Calculated Poisson's ratio and Young's modulus of crystals that contain niobium

Calculations with UPET at the PET-OMat-S level furnish the Poisson's ratio and Young's modulus of the 13 crystals that contain niobium collected in the following table.

| crystal | structure | Poisson's ratio | Young's modulus (GPa) |
|---|---|---|---|
| HfNbN2 | P-6 | 0.2612 | 364 |
| NbN | NiAs type | 0.2698 | 448 |
| Hf5NbB4 | P4/m | 0.2733 | 225 |
| Nb6CoRh | Pm-3 | 0.2959 | 234 |
| NbCo2Ni | Pmm2 | 0.2979 | 217 |
| Ti2NbMoSi8 | Pmm2 | 0.2980 | 174 |
| TaNbC | P2/m | 0.3027 | 259 |
| TiTaNb2O8 | Cm | 0.3548 | 141 |
| Ti6NbCu4Mo | Pmmm | 0.3680 | 100 |
| Nb2CuRu | P4mm | 0.3703 | 150 |
| NbCo | CsCl type | 0.3825 | 125 |
| NbAg4 | I4/m | 0.3872 | 75 |
| TaNb | Cmmm | 0.4389 | 64 |

On the whole, crystals with a higher Poisson's ratio have a lower Young's modulus, though the tendency is not without exceptions. Compare TaNbC with Hf5NbB4. With 0.3027 against 0.2733, TaNbC has a higher Poisson's ratio, yet its Young's modulus of 259 GPa is higher than the 225 GPa of Hf5NbB4. The Young's modulus is highest for NbN, with 448 GPa, and lowest for TaNb, with 64 GPa.